**Computed substitution energy and maximum gap near the Fermi level, point defects in crystals that contain cadmium**

Listed below are 18 point defects in crystals that contain cadmium with their substitution energy and maximum gap near the Fermi level. All values were calculated with r2SCAN, using VASP.

| crystal | crystal structure | defect | substitution energy (eV) | max. gap near the Fermi level (eV) |
|---|---|---|---|---|
| Mg3CdO4 | P-4m2 | Cu-doped, cell of 32 atoms | 4.90 | 0.8 |
| Mg2Zn3CdO6 | Cm | Li-doped, cell of 36 atoms | 3.54 | 1.8 |
| Al2CdS4 | I-4 | Si-doped, cell of 35 atoms | 3.47 | 3.0 |
| CdSnO3 | Pnma | Bi-doped, cell of 40 atoms | 3.10 | 1.2 |
| Zn3CdO4 | Pm | Cu-doped, cell of 32 atoms | 2.48 | 0.4 |
| CdZnS2 | P-4m2 | Ag-doped, cell of 32 atoms | 2.16 | 1.7 |
| CdAs2 | I4_122 | Ir-doped, cell of 24 atoms | 2.13 | 0.3 |
| Zn2CdTe3 | P3m1 | Au-doped, cell of 24 atoms | 1.51 | 1.1 |
| ZnCdAs4 | F222 | Ge-doped, cell of 24 atoms | 1.28 | 0.6 |
| ZnCdSi2As4 | I-4 | Ag-doped, cell of 40 atoms | 1.24 | 1.2 |
| Cd4Te3Se | Pm | Ga-doped, cell of 32 atoms | 1.21 | 0.5 |
| CdSiP2 | I-42d | Au-doped, cell of 40 atoms | 1.03 | 1.1 |
| Cd2SnO4 | Pbam | Ge-doped, cell of 28 atoms | 0.35 | 1.1 |
| BeCdSn2P4 | I-4 | In-doped, cell of 32 atoms | 0.27 | 1.1 |
| TiCd2SnO6 | R3 | In-doped, cell of 40 atoms | 0.25 | 2.6 |
| MnCdSe2 | Cm | S-doped, cell of 32 atoms | -0.17 | 1.4 |
| Zn2Cd4Se5S | P3m1 | Mg-doped, cell of 36 atoms | -1.38 | 1.2 |
| CdS | zinc blende | Gd-doped, cell of 32 atoms | -1.87 | 1.6 |

Of the crystals listed, Si-doped Al2CdS4 has the largest maximum gap near the Fermi level (3.0 eV). The smallest belongs to Ir-doped CdAs2 (0.3 eV). In this set, the substitution energy does not follow the maximum gap near the Fermi level in any clear way.

Defect energies here are for neutral defects, with atoms exchanged with the pure elements.